Crystals that contain boron and their computed volume per atom and formation energy

The values of volume per atom and formation energy below were calculated, not measured. They cover 10 crystals that contain boron and were obtained with MACE-MPA-0 in MACE 0.3.16. Unlike the other columns, the mean atomic mass follows from the formula and was not calculated.

```
crystal	structure	mean atomic mass (u)	volume per atom (Å³)	formation energy (eV/atom)
GaBSb2	R3m	81.01	23.73	0.27
CaTiB4C4	P4/m	17.92	9.34	-0.19
B2AsP	P-4m2	31.88	12.72	-0.21
FeCoB2	I-4m2	34.10	7.80	-0.36
MnMoB2	I4_1md	43.13	9.39	-0.48
TaMnB4	R3m	46.52	8.80	-0.51
Ca3Zn3B2N6	I4mm	30.15	13.13	-0.55
NbB	Cmcm	51.86	11.55	-0.80
ScBN2	P3m1	20.95	9.98	-0.81
ZrB2	P6/mmm	37.61	10.44	-1.00
```

GaBSb2 has the highest formation energy in the table, at 0.27 eV/atom. ZrB2 has the lowest, at −1.00 eV/atom. The mean atomic mass and the formation energy show no clear relation in this table.